Crystals of space group Pmm2 that contain nitrogen compared by density and mean nearest-neighbour distance

I run PET-MAD-S 1.6 calculations in UPET for 9 crystals of space group Pmm2 that contain nitrogen, and the table shows the resulting density and mean nearest-neighbour distance. No calculation goes into the mean atomic mass. The formula fixes it.

```
crystal      density (g/cm³)  mean nearest-neighbour distance (Å)  mean atomic mass (u)
AlGaBiN                6.849                                 2.16                 79.92
Zr2HfTa3N6            12.041                                 2.21                 82.32
WMo3N4                10.848                                 2.16                 65.96
AlGaAsN                4.801                                 2.10                 46.41
AlGaPN                 3.898                                 2.07                 35.42
Zr2TaNbN4              9.417                                 2.23                 64.04
AlGaSbN                5.289                                 2.13                 58.12
Al2InBN4               4.630                                 1.77                 29.45
Al3Ga3As2N4            4.876                                 2.02                 41.33
```

The density is highest for Zr2HfTa3N6, at 12.041 g/cm³, and lowest for AlGaPN, at 3.898 g/cm³. As a rule, though not a strict one, a crystal with a higher mean atomic mass also has a higher density. Against this tendency, AlGaBiN has a higher mean atomic mass than WMo3N4 (79.92 u against 65.96 u) and yet a lower density (6.849 g/cm³ against 10.848 g/cm³). Although AlGaBiN has heavier atoms than WMo3N4, it is the less dense of the two. Its volume per atom is 19.38 Å³ compared with 10.10 Å³, and that outweighs the extra mass.